For 8 point defects in crystals that contain magnesium, the outward shift of the neighbours, maximum shift of a host atom and density of states near the Fermi level were calculated with PBE using the unnamed plane-wave code and are given below.

```
crystal    crystal structure                                      defect  mean outward shift of neighbours (Å)  max. shift of a host atom (Å)  DOS within 0.4 eV of the Fermi level (states/eV per atom)
Mg2Sn2As3                R3m  Sn vacancy (3-fold site), cell of 27 atoms                                -0.220                           1.40                                                       0.35
Mg6Zn2BN              P4/mmm          B-on-Zn antisite, cell of 40 atoms                                -0.147                           0.64                                                       0.34
CaMgHf2P4             P4/mmm                Ca vacancy, cell of 31 atoms                                -0.145                           0.20                                                       0.39
YMgBiSb               P4/nmm                Sb vacancy, cell of 31 atoms                                -0.094                           0.29                                                       0.51
La6MgIn                   Cm  La vacancy (site 4 of 6), cell of 23 atoms                                -0.056                           0.28                                                       1.41
MgAlAu2             P6_3/mmc                Al vacancy, cell of 31 atoms                                 0.014                           0.09                                                       0.26
MgNi4S8                 R-3m  Ni vacancy (site 2 of 2), cell of 25 atoms                                 0.034                           0.12                                                       0.54
Mg2ZnAg              Heusler         Mg-on-Ag antisite, cell of 32 atoms                                 0.091                           0.09                                                       0.30
```

A larger outward shift of the neighbours mostly goes with a smaller maximum shift of a host atom. Compared with the Ca vacancy in CaMgHf2P4, the Sb vacancy in YMgBiSb has a larger outward shift of the neighbours, -0.094 Å against -0.145 Å, and nevertheless a larger maximum shift of a host atom, 0.29 Å against 0.20 Å.